For 7 crystals that contain oxygen, the table gives mean nearest-neighbour distance, effective electron mass and density as calculated with PBEsol in GPAW 26.7.0. Unlike the other columns, the mean atomic mass comes from the formula alone.

```
crystal            mean atomic mass (u)  mean nearest-neighbour distance (Å)  electron mass (mₑ)  density (g/cm³)
V2ZnO6 (C2)                          29                                1.735               3.271            3.674
FeHO2 (C2/c)                         22                                1.568               4.735            4.262
ZrHf4SnO12 (I222)                    62                                1.941               0.917            4.204
BaHfP2O8 (P-3m1)                     42                                1.700               0.686            4.650
SnO2 (Fddd)                          50                                1.923               0.367            3.671
TiSi3O8 (C2)                         22                                1.646               4.761            2.122
Sr3WO6 (R-3)                         54                                2.092               1.281            5.698
```

At 4.761 mₑ, the effective electron mass of TiSi3O8 is the largest in the table. At 0.367 mₑ, that of SnO2 is the smallest. Effective electron mass and mean atomic mass tend to move in opposite directions, a larger effective electron mass mostly paired with a lower mean atomic mass. Compare ZrHf4SnO12 with SnO2: effective electron mass 0.917 mₑ against 0.367 mₑ, mean atomic mass 62 u against 50 u. The effective electron mass of ZrHf4SnO12 is larger, and still its mean atomic mass is higher.